The table lists substitution energy and distance to the site's neighbours for 12 point defects in crystals that contain gold, calculated with SevenNet-0 in SevenNet.

| crystal | crystal structure | defect | substitution energy (eV) | mean distance to neighbours (Å) |
|---|---|---|---|---|
| Al2Au | antifluorite | Cu-doped, cell of 48 atoms | 0.78 | 2.5193 |
| LaAl3Au | I4mm | Si-doped, cell of 25 atoms | 0.09 | 2.5816 |
| LaInAu | P-62m | Cu-doped, cell of 27 atoms | 1.02 | 2.9712 |
| Au5Sn | R32 | Fe-doped, cell of 24 atoms | 1.04 | 2.9009 |
| Nb3Au2 | I4/mmm | Ag-doped, cell of 25 atoms | 0.46 | 3.0577 |
| Li4GaAu2Pb | R3m | In-doped, cell of 32 atoms | −0.36 | 3.0112 |
| KAuF4 | I4/mcm | Se-doped, cell of 24 atoms | 2.80 | 2.3175 |
| Sr2AlGa3Au4 | C222 | In-doped, cell of 30 atoms | 0.96 | 2.8993 |
| Al2CuAu | P2_1/m | Cd-doped, cell of 32 atoms | 1.00 | 2.8923 |
| AuSn | NiAs type | Ta-doped, cell of 32 atoms | 1.69 | 2.7424 |
| InAgAu3 | P3m1 | Sn-doped, cell of 30 atoms | 0.13 | 3.1110 |
| InAuSb2 | P3m1 | Ga-doped, cell of 36 atoms | −0.43 | 2.7268 |

For the substitution energy, the two ends of the table are Ga-doped InAuSb2 at −0.43 eV and Se-doped KAuF4 at 2.80 eV. In this table, the distance to the site's neighbours and the substitution energy are not related in any clear way. A close match in distance to the site's neighbours does not mean a close substitution energy: Ta-doped AuSn (2.7424 Å, 1.69 eV) and Ga-doped InAuSb2 (2.7268 Å, −0.43 eV) show this.

We treat the defects as neutral, with energies for atoms exchanged with the pure elements.